# Crystals that contain magnesium: minimum direct gaps

The minimum direct gaps given here for 14 crystals that contain magnesium are computed values. They come from r2SCAN+rVV10 calculations carried out with VASP 6.6.1. Structural relaxation was done separately, using PBE. The mean atomic mass is derived from the formula of each crystal. It is not an output of the calculations.

```
crystal         structure  mean atomic mass (u)  minimum direct gap (eV)
Ca3MgF8              Cmmm                    25                     7.11
MgSiO3                R-3                    20                     6.61
Ba3Mg2CdB3O9F3         R3                    38                     4.00
Mg3ZnO4            P4/mmm                    25                     4.00
Mg2HfTiO6            P4mm                    37                     3.68
MgSnO3                R-3                    38                     3.40
Mg2VAlO6               Cc                    22                     3.35
MgTi2O5              Cmcm                    25                     3.27
MgCdSn2O6              R3                    47                     2.27
MgCd2SnS4            Pmm2                    62                     1.95
MgCd2SnSe4           Pmm2                    85                     1.61
Rb2Mg2BiSb           P4mm                    92                     1.13
Mg2Zn2CdO5            R3m                    37                     1.04
MgHgTe2            P6_3mc                   120                     0.50
```

Of all crystals listed, Ca3MgF8 has the largest minimum direct gap (7.11 eV). MgHgTe2 has the smallest minimum direct gap (0.50 eV). There is an inverse tendency between mean atomic mass and minimum direct gap. Crystals with a higher mean atomic mass mostly show a smaller minimum direct gap. Compare Ba3Mg2CdB3O9F3 with MgTi2O5. The mean atomic mass is 38 u for Ba3Mg2CdB3O9F3 and 25 u for MgTi2O5. The minimum direct gap, however, is 4.00 eV for Ba3Mg2CdB3O9F3 and 3.27 eV for MgTi2O5, so that of Ba3Mg2CdB3O9F3 is larger.